Listed here are 7 crystals of space group Pm-3n with their formation energy, density and lattice parameter a. All values were calculated with r2SCAN+rVV10 in VASP.

| crystal | formation energy (eV/atom) | density (g/cm³) | a (Å) |
|---|---|---|---|
| AlMo3 | −0.25 | 8.66 | 4.9418 |
| Nb3Sn | −0.25 | 8.79 | 5.3147 |
| NiMo3 | 0.07 | 10.07 | 4.8525 |
| Mo3Sn | 0.03 | 10.25 | 5.0885 |
| PtMo3 | −0.10 | 12.98 | 4.9808 |
| Ta3Sn | −0.10 | 14.85 | 5.2894 |
| Ta3Pb | 0.21 | 16.39 | 5.3368 |

In general, a higher formation energy goes with a higher density in this table, though not in every case. For NiMo3 and Ta3Sn, the tendency is reversed. Although NiMo3 has the higher formation energy (0.07 eV/atom against −0.10 eV/atom), its density of 10.07 g/cm³ is lower than that of Ta3Sn, 14.85 g/cm³.